**Table of band gaps for crystals that contain gallium**

The table lists the band gaps of 12 crystals that contain gallium, calculated with LDA in SIESTA. All calculations use structures relaxed earlier with HSE06. No calculation enters the mean atomic mass, which follows from the formula.

| crystal | mean atomic mass (u) | band gap (eV) |
|---|---|---|
| GaAgTe2 (I-42d) | 108.20 | 0.216 |
| GaCuTe2 (I-42d) | 97.12 | 0.276 |
| AlGaCu2Te4 (Pc) | 91.77 | 0.513 |
| Ga3CuAs2Te2 (P-4m2) | 84.72 | 0.000 |
| GaAlAs2 (I-42d) | 61.64 | 1.154 |
| MgGa2SiAs4 (I-42m) | 61.44 | 0.632 |
| AlGa2Ag3S6 (P31c) | 56.87 | 0.990 |
| ScGa2InO6 (Imm2) | 39.52 | 2.271 |
| ScGa3N4 (P-43m) | 38.77 | 2.460 |
| Ga2O3 (Pbcn) | 37.49 | 2.493 |
| Sc3Ga5N8 (I-4m2) | 37.22 | 2.171 |
| AlGaO3 (R3c) | 28.94 | 3.973 |

The band gap ranges from 0.000 eV for Ga3CuAs2Te2 to 3.973 eV for AlGaO3. Mean atomic mass and band gap mostly move in opposite directions here. Compare GaCuTe2 and Ga3CuAs2Te2: the mean atomic mass is 97.12 u against 84.72 u, the band gap 0.276 eV against 0.000 eV, so GaCuTe2 combines a higher mean atomic mass with a band gap that is larger. Averaged over the 3 crystals that contain oxygen, the band gap is 2.912 eV. The remaining crystals average 0.935 eV.